### Crystals that contain oxygen and their density and mean nearest-neighbour distance

The calculations cover 16 crystals that contain oxygen. They were run with PET-OMat-S+D3(BJ) in UPET 0.3.1. The table collects the resulting density and mean nearest-neighbour distance. The mean atomic mass is not a calculated result. It follows directly from the formula.

| crystal | mean atomic mass (u) | density (g/cm³) | mean nearest-neighbour distance (Å) |
|---|---|---|---|
| CaH2O2 (P-3m1) | 14.82 | 2.327 | 1.252 |
| VOF3 (P2_1/c) | 24.79 | 2.977 | 1.735 |
| SiGeO4 (C2) | 27.45 | 2.999 | 1.655 |
| Sc2Si2O7 (C2/m) | 23.46 | 3.352 | 1.717 |
| LiMg6AlO8 (P4/mmm) | 19.23 | 3.532 | 2.007 |
| NaCrO2 (C2/m) | 26.75 | 4.253 | 2.118 |
| TaNbO5 (I4mm) | 50.55 | 4.342 | 1.920 |
| NbInO4 (I-4m2) | 45.29 | 5.250 | 2.027 |
| Y2O3 (Pbcn) | 45.16 | 5.344 | 2.230 |
| BaSrTi2O6 (R3m) | 41.67 | 5.498 | 2.064 |
| ZrCdBr2O2 (P4mm) | 65.91 | 5.833 | 2.438 |
| HfTiO4 (Pmma) | 48.39 | 6.307 | 1.989 |
| BaTi2PbO6 (Amm2) | 53.63 | 6.847 | 2.044 |
| Sr3Hf2SnO9 (P4/mmm) | 58.84 | 7.053 | 2.217 |
| BaSrHf2O6 (Fm-3m) | 67.79 | 7.885 | 2.246 |
| HfSnO4 (P2/c) | 60.20 | 8.173 | 2.049 |

The largest mean nearest-neighbour distance in the table is that of ZrCdBr2O2. The smallest is that of CaH2O2. The density and the mean nearest-neighbour distance tend to go together. A higher density mostly comes with a larger mean nearest-neighbour distance. HfTiO4 and NaCrO2 do not fit the tendency. HfTiO4 has a higher density (6.307 g/cm³, against 4.253 g/cm³ for NaCrO2). Its mean nearest-neighbour distance is smaller all the same (1.989 Å, against 2.118 Å). These results do not tell us which crystals can be made. Some of the crystals exist only on paper.